## Calculated surface energy, band gap, ionisation energy and mean nearest-neighbour distance of films that contain aluminium

The table below lists the surface energy, band gap, ionisation energy and mean nearest-neighbour distance of 12 films that contain aluminium, as calculated with PBEsol in VASP 6.6.1.

```
crystal	crystal structure	film	surface energy (J/m²)	band gap (eV)	ionisation energy (eV)	mean nearest-neighbour distance (Å)
AlGa4Sb5(11-20)	R3m	4.3 Å	0.481	1.0	4.89	2.611
AlInP2(11-20)	R3m	4.0 Å	0.654	2.0	5.74	2.351
Al3SbAs2(11-20)	P3m1	10.3 Å	0.672	0.5	5.06	2.481
Al2In2As3P(010)	Cm	10.3 Å	0.682	0.8	5.18	2.449
Al2Ga2SbAsP2(010)	Cm	10.0 Å	0.701	0.6	5.10	2.394
AlCuO2(100)	Pna2_1	5.2 Å	0.736	0.9	4.68	1.812
AlGa2P3(100)	Imm2	3.9 Å	0.739	1.9	5.73	2.285
AlGa3AsP3(11-20)	R3m	7.8 Å	0.833	1.1	5.35	2.345
Al2In2AsN3(010)	Cm	7.0 Å	0.893	0.9	5.23	1.987
Li2AlGaO4(010)	C2/m	7.1 Å	1.896	2.7	5.84	1.896
AlN(110)	zinc blende	10.8 Å	2.442	2.6	5.64	1.855
YScAl2N4(11-20)	R-3m	4.7 Å	2.620	0.4	3.51	2.030
```

Of the crystals listed, Li2AlGaO4(010) has the highest ionisation energy, at 5.84 eV, and YScAl2N4(11-20) the lowest ionisation energy, at 3.51 eV. In general, the band gap increases with the ionisation energy, although the correspondence is not strict. Al2In2As3P(010) departs from this tendency. Its ionisation energy is higher than that of AlGa4Sb5(11-20) (5.18 eV against 4.89 eV), yet its band gap is smaller (0.8 eV against 1.0 eV).